We report calculated gap between filled and empty levels and maximum atomic spin moment for 10 point defects in crystals that contain oxygen. Calculations used BLYP in SIESTA. Input structures were relaxed with r2SCAN in a separate step.

```
crystal    crystal structure                                      defect  gap between filled and empty levels (eV)  max. spin moment of an atom (μB)
LaAsO4                I4_1/a                  Sn-doped, cell of 24 atoms                                      0.00                              0.13
MgScGaO4                 R3m                  Li-doped, cell of 28 atoms                                      0.00                              0.22
MgZn7O8                   Cm  Zn vacancy (site 1 of 5), cell of 31 atoms                                      0.00                              0.40
MgAlInO4                Imma                In vacancy, cell of 27 atoms                                      0.00                              0.44
MgMoO4                  P2/c                                     6.25% P                                      0.25                              0.65
CdSnO3                   R-3                   N-doped, cell of 40 atoms                                      0.68                              0.70
MgTiO3                  C2/m   O vacancy (3-fold site), cell of 29 atoms                                      0.06                              0.74
BaSrHf2O6               Cmmm            O interstitial, cell of 31 atoms                                      1.10                              1.09
NaFeO2              P4_12_12                  Ni-doped, cell of 32 atoms                                      0.82                              3.48
SrHfFe2O6                 R3                Sr vacancy, cell of 39 atoms                                      0.43                              3.68
```

The data show a general trend of maximum atomic spin moment rising with gap between filled and empty levels. Compared with the Sr vacancy in SrHfFe2O6, the O interstitial in BaSrHf2O6 has a larger gap between filled and empty levels (1.10 eV against 0.43 eV), while its maximum atomic spin moment is smaller (1.09 μB against 3.68 μB).